### The transverse speed of sound, formation energy and Young's modulus of crystals that contain fluorine compared

The transverse speed of sound, formation energy and Young's modulus of 12 crystals that contain fluorine were calculated with SevenNet-l3i5 in SevenNet 0.13.0, and the results are collected in the following table. The mean atomic mass is simply obtained from the formula of each crystal, not from the calculations.

```
crystal         structure  mean atomic mass (u)  transverse speed of sound (km/s)  formation energy (eV/atom)  Young's modulus (GPa)
Ag8O3F              P-3m1                    77                              1.77                     -0.1770                  73.96
Cd2ClOF              Cmme                    59                              1.29                     -1.3637                  19.09
Al2Cl5F            I4/mmm                    31                              3.84                     -1.6040                  82.78
Sr2Cu2SeSF2          P4mm                    56                              2.25                     -2.0711                  69.26
NaNb4O5F           P4/mmm                    45                              3.20                     -2.2129                 150.72
La2HSeSF            P-6m2                    68                              2.56                     -2.3101                  96.14
Cs4KF5               C2/m                    67                              1.64                     -2.6848                  27.96
Ba3Mg2ZnB3O9F3         R3                    36                              2.66                     -2.8474                  80.47
Mg3ZnF8              Cmmm                    24                              3.62                     -3.2690                 117.11
BaSrCl2F2            Imma                    56                              2.03                     -3.2907                  44.47
Ca3ZnF8              Cmmm                    28                              2.93                     -3.5280                  70.36
YAl3F12             Im-3m                    25                              4.01                     -3.6684                 121.43
```

Of all the crystals in the table, YAl3F12 has the highest transverse speed of sound, 4.01 km/s, and Cd2ClOF the lowest, 1.29 km/s. There is a general tendency for the transverse speed of sound to be higher in crystals whose Young's modulus is higher, even if not every pair follows it. Ag8O3F and Sr2Cu2SeSF2 go against this tendency. Ag8O3F has the higher Young's modulus (73.96 GPa against 69.26 GPa), yet its transverse speed of sound is lower: 1.77 km/s against 2.25 km/s. We find another departure from the pattern in NaNb4O5F and Al2Cl5F. With 150.72 GPa, the Young's modulus of NaNb4O5F is higher than the 82.78 GPa of Al2Cl5F, and yet the transverse speed of sound of NaNb4O5F, 3.20 km/s, is lower than that of Al2Cl5F, 3.84 km/s.